Here are 10 crystals of space group Fm-3m, with their elastic constant C11, maximum zone-centre phonon frequency without LO shift, density and elastic constant C12 as calculated with MACE-MPA-0 using MACE 0.3.16.

```
crystal    C11 (GPa)  max. phonon at Γ, no LO shift (cm⁻¹)  density (g/cm³)  C12 (GPa)
SrCaNb2O6      356.4                                 728.4            5.087      94.08
La2AlRuO6      321.3                                 712.2            7.024     127.36
BaSrNb2O6      308.6                                 657.1            6.038      89.49
BaCaZr2O6      305.9                                 796.5            5.075      80.66
KHf2AlO6       305.6                                 844.1            6.129      62.77
HfTiPb2O6      294.5                                 786.9            9.116     112.88
Ni7Pd          280.6                                 285.6            9.287     169.69
ZrTaPb2O6      253.1                                 673.5            9.100     102.07
Ba2NaBrO6      119.5                                 594.9            5.506      46.03
Cs2ZnMoF6       29.4                                 476.0            3.653      11.02
```

Ni7Pd tops the list for density with 9.287 g/cm³, while Cs2ZnMoF6 comes last with 3.653 g/cm³. By and large, the higher the elastic constant C12, the higher the density. SrCaNb2O6 and KHf2AlO6 go against this tendency. SrCaNb2O6 has the higher elastic constant C12 (94.08 GPa against 62.77 GPa), yet its density is lower than that of KHf2AlO6: 5.087 g/cm³ compared with 6.129 g/cm³.